**Shear modulus, density and mean nearest-neighbour distance for a set of crystals that contain germanium**

Calculations with PET-OMat-S, carried out in UPET, provide the shear modulus, density and mean nearest-neighbour distance of the 13 crystals that contain germanium listed in the table below.

| crystal | shear modulus (GPa) | density (g/cm³) | mean nearest-neighbour distance (Å) |
|---|---|---|---|
| CsGeI2Cl (Pmmm) | 9 | 4.186 | 3.0897 |
| InNi4Ge3 (Im-3m) | 13 | 8.554 | 2.6153 |
| GeSn2Pb (I2_12_12_1) | 18 | 6.124 | 2.7855 |
| Al2Ga2PdGe (R3m) | 19 | 5.447 | 2.5633 |
| LiGaGe (half-Heusler) | 31 | 4.570 | 2.6020 |
| Pd4Ir2SiGe2 (Pm) | 42 | 11.949 | 2.4545 |
| Pd3PtSi3Ge (Pm) | 55 | 8.956 | 2.4568 |
| Co2PdIrGe4 (Pm) | 55 | 9.837 | 2.4212 |
| WGeO5 (Amm2) | 77 | 6.131 | 1.8879 |
| Mn3Co2NiGe6 (Cmmm) | 82 | 7.406 | 2.4607 |
| Si4GeSnC4 (Imm2) | 91 | 4.388 | 1.9914 |
| Fe8Si6GeSn (R3) | 106 | 7.059 | 2.3158 |
| Mo6SiGe (F4_132) | 117 | 9.379 | 2.5375 |

In most cases, a higher shear modulus is accompanied by a smaller mean nearest-neighbour distance. Mo6SiGe departs from this tendency: its shear modulus is higher than that of Co2PdIrGe4 (117 GPa against 55 GPa), yet its mean nearest-neighbour distance is larger (2.5375 Å against 2.4212 Å).